Results for crystals of space group R-3m: formation energy, bulk modulus, shear modulus and elastic constant C11

For 10 crystals of space group R-3m, the formation energy, bulk modulus, shear modulus and elastic constant C11 were calculated with SevenNet-0, using SevenNet 0.13.0, and are summarised in the table.

```
crystal     formation energy (eV/atom)  bulk modulus (GPa)  shear modulus (GPa)  C11 (GPa)
Zr3GeO8                         −2.728              210.34                   80        312
Al4Ni2PtRu                      −0.819              178.43                   32        243
Y3GaN4                          −1.249              156.35                   44        229
Ni4RuSi10                       −0.393              150.79                   18        174
Sr2Pt3O8                        −1.335              122.90                   38        196
Pd3GePb2                        −0.271               87.41                   13        105
Zn2SeS                          −0.452               82.39                   29        131
LuAgF4                          −3.055               70.51                   20        125
Pb2TeSe                         −0.505               41.56                   21         66
Ba4TlCdSn2                      −0.575               19.65                    5         30
```

A higher elastic constant C11 mostly goes with a higher bulk modulus. The tendency does not hold for Sr2Pt3O8 compared with Ni4RuSi10. With elastic constant C11 values of 196 GPa and 174 GPa, their bulk moduli are 122.90 GPa and 150.79 GPa, so the bulk modulus of Sr2Pt3O8 is lower. Of the crystals listed, Zr3GeO8 has the highest elastic constant C11, at 312 GPa, and Ba4TlCdSn2 the lowest, at 30 GPa.